Below are the maximum gap near the Fermi level, distance to the site's neighbours and change in volume per atom of 12 point defects in crystals that contain silicon. The calculations used HSE06 as implemented in the unnamed code.

| crystal | crystal structure | defect | max. gap near the Fermi level (eV) | mean distance to neighbours (Å) | change in volume (%) |
|---|---|---|---|---|---|
| BaSi2 | P4_332 | In-doped, cell of 24 atoms | 0.22 | 2.639 | 2.6 |
| CuAgHgSiSe4 | I-4 | Bi-doped, cell of 32 atoms | 0.42 | 2.848 | 2.0 |
| Cu2HgSiTe4 | I-42m | As-doped, cell of 32 atoms | 0.80 | 2.425 | -1.6 |
| Ag2HgSiTe2Se2 | C2 | Zn-doped, cell of 32 atoms | 0.92 | 2.656 | -1.3 |
| CdSiP2 | I-42d | Ge-doped, cell of 40 atoms | 0.93 | 2.598 | 0.2 |
| Cu2SiS3 | Cmc2_1 | Zn-doped, cell of 36 atoms | 1.06 | 2.357 | 1.1 |
| BaCuSi2P3 | P2_1/m | Pb-doped, cell of 28 atoms | 1.08 | 2.612 | 3.8 |
| ZnCu2SiSe4 | Pmn2_1 | Ga-doped, cell of 32 atoms | 1.61 | 2.407 | 0.6 |
| ZnSiP2 | I-42d | 25% Sn | 2.00 | 2.474 | 4.7 |
| SiN2 | Pa-3 | W-doped, cell of 48 atoms | 2.33 | 2.033 | 2.9 |
| SiO2 | I-42d | Zn-doped, cell of 24 atoms | 5.17 | 1.894 | 1.6 |
| Y2Si2O7 | C2/m | 10% Sc | 6.62 | 2.143 | -1.3 |

The change in volume per atom is largest for ZnSiP2 with 25% Sn, at 4.7 %, and smallest for As-doped Cu2HgSiTe4, at -1.6 %. In this table the maximum gap near the Fermi level and the change in volume per atom show no clear relation. Similar maximum gaps near the Fermi level do not guarantee similar changes in volume per atom: Zn-doped Cu2SiS3 has 1.06 eV and 1.1 %, Pb-doped BaCuSi2P3 has 1.08 eV and 3.8 %. The 3 crystals that contain phosphorus have a mean change in volume per atom of 2.9 %, the others a mean of 0.7 %.